Table of density of states near the Fermi level and maximum atomic spin moment for crystals that contain germanium

With r2SCAN in VASP, the density of states near the Fermi level and maximum atomic spin moment were calculated for 6 crystals that contain germanium, and the table collects the results. The crystal structures had been relaxed beforehand with PBE.

| crystal | structure | DOS within 0.2 eV of the Fermi level (states/eV per atom) | max. spin moment of an atom (μB) |
|---|---|---|---|
| GdMn2Ge2 | I4/mmm | 0.573 | 6.84 |
| MnGaGe | P4/nmm | 0.502 | 3.03 |
| Gd2AgGe2 | P4/mbm | 0.375 | 6.86 |
| MnPtGe | P6_3/mmc | 0.437 | 4.00 |
| NdGaGe | P-6m2 | 1.084 | 2.94 |
| Mn3GaFe3Ge | P4mm | 0.652 | 3.00 |

Of the crystals listed, NdGaGe has the highest density of states near the Fermi level, at 1.084 states/eV per atom, and Gd2AgGe2 the lowest density of states near the Fermi level, at 0.375 states/eV per atom. As a tendency, crystals whose maximum atomic spin moment is larger have a lower density of states near the Fermi level. The tendency does not hold for GdMn2Ge2 and MnGaGe: the maximum atomic spin moment of GdMn2Ge2 is larger (6.84 μB against 3.03 μB), but its density of states near the Fermi level, 0.573 states/eV per atom, is higher than that of MnGaGe, 0.502 states/eV per atom. Among the crystals, 3 contain gallium. Their mean density of states near the Fermi level is 0.746 states/eV per atom, that of the others 0.462 states/eV per atom.